Calculations with LDA in Quantum ESPRESSO 7.5 give the densities of states near the Fermi level shown here. The set holds 11 crystals that contain molybdenum. Each crystal structure was first relaxed with r2SCAN, then used in these calculations. Unlike the other values, the mean atomic mass is not computed. It is read off the formula.

| crystal | structure | DOS within 0.2 eV of the Fermi level (states/eV per atom) | mean atomic mass (u) |
|---|---|---|---|
| ZrMo2 | cubic Laves | 0.56 | 94.37 |
| Mo2P3F3 | Cmmm | 0.39 | 42.73 |
| TiCu2AgMo | I4mm | 0.93 | 75.76 |
| Pd2Mo | Immm | 0.70 | 102.93 |
| NbCo6Mo | P-6m2 | 1.00 | 67.81 |
| TaMoN | P4/nmm | 0.27 | 96.97 |
| Mo2N | P-31m | 0.65 | 68.64 |
| Nb2Mo3 | I4/mmm | 0.55 | 94.73 |
| BaMoO3 | cubic perovskite | 0.38 | 56.26 |
| TaWMo2C4 | P3m1 | 0.35 | 75.59 |
| NbMoN2 | P-6m2 | 0.41 | 54.22 |

Density of states near the Fermi level spans from 0.27 states/eV per atom for TaMoN to 1.00 states/eV per atom for NbCo6Mo. So NbCo6Mo has the highest density of states near the Fermi level and TaMoN the lowest density of states near the Fermi level. Knowing the density of states near the Fermi level of a crystal here does not help predict its mean atomic mass.